**Point defects in crystals that contain carbon: outward shift of the neighbours, maximum gap near the Fermi level and maximum shift of a host atom**

This table covers 12 point defects in crystals that contain carbon. The columns give outward shift of the neighbours, maximum gap near the Fermi level and maximum shift of a host atom, calculated with PBE in VASP 6.6.1.

```
crystal,crystal structure,defect,mean outward shift of neighbours (Å),max. gap near the Fermi level (eV),max. shift of a host atom (Å)
MgPbC2N4,C2/m,"C vacancy, cell of 31 atoms",-0.66,0.989,0.79
Si5GeC6,P3m1,"C-on-Ge antisite, cell of 48 atoms",-0.27,1.708,0.29
Si3SnC4,P-43m,"C-on-Si antisite, cell of 32 atoms",-0.23,1.654,0.23
Si5SnC6,P3m1,"C-on-Si antisite (site 4 of 5), cell of 36 atoms",-0.22,0.610,0.26
TiSiC2,P3m1,"C-on-Si antisite (site 1 of 2), cell of 32 atoms",-0.20,0.952,0.20
Si2SnC3,P3m1,"C-on-Si antisite (site 2 of 2), cell of 24 atoms",-0.18,0.616,0.22
ZrSiC2,P3m1,"C vacancy (next to 1 Si and 3 Zr), cell of 31 atoms",-0.09,0.537,0.14
Si3Sn2C5,Cm,"Sn vacancy (site 1 of 2), cell of 29 atoms",0.08,0.585,0.19
Si4SnC5,I-4m2,"Si-on-C antisite (site 1 of 3), cell of 50 atoms",0.26,0.965,0.26
SiC,P6_3mc,"Si vacancy (site 1 of 3), cell of 47 atoms",0.27,0.524,0.32
Si4PbC5,R3m,"Pb-on-Si antisite (site 4 of 4), cell of 30 atoms",0.27,0.301,0.27
SiSnC2,P3m1,"Si vacancy (site 1 of 2), cell of 31 atoms",0.29,0.787,0.42
```

Where the maximum gap near the Fermi level is larger, the outward shift of the neighbours is mostly smaller. Compare the Si-on-C antisite in Si4SnC5 and the C-on-Si antisite in Si5SnC6. For the Si-on-C antisite in Si4SnC5, the maximum gap near the Fermi level is 0.965 eV, for the C-on-Si antisite in Si5SnC6 it is 0.610 eV. So the maximum gap near the Fermi level of the Si-on-C antisite in Si4SnC5 is larger. But the outward shift of the neighbours of the Si-on-C antisite in Si4SnC5, 0.26 Å, is larger than that of the C-on-Si antisite in Si5SnC6, −0.22 Å.